## Computed band gap and mean nearest-neighbour distance for a set of crystals of two elements

The table below lists the band gap and mean nearest-neighbour distance of 8 crystals of two elements, all calculated with PBE0 in VASP.

| crystal | structure | band gap (eV) | mean nearest-neighbour distance (Å) |
|---|---|---|---|
| BeO | rock salt | 11.10 | 1.8054 |
| Si3N4 | P6_3/m | 6.56 | 1.7288 |
| ScN | zinc blende | 4.36 | 2.1101 |
| BaO | rock salt | 4.03 | 2.7643 |
| BP | zinc blende | 2.67 | 1.9561 |
| ZnTe | P6_422 | 1.92 | 2.6931 |
| CdTe | P6_422 | 1.51 | 2.8645 |
| GaSb | zinc blende | 1.46 | 2.6539 |

In most rows, mean nearest-neighbour distance and band gap pull in opposite directions: a larger mean nearest-neighbour distance usually comes with a smaller band gap. The rule does not hold for every pair. BaO has a larger mean nearest-neighbour distance than GaSb (2.7643 Å against 2.6539 Å), yet a larger band gap (4.03 eV against 1.46 eV). GaSb has the smallest band gap in the set, 1.46 eV, while that of BeO is the largest, at 11.10 eV.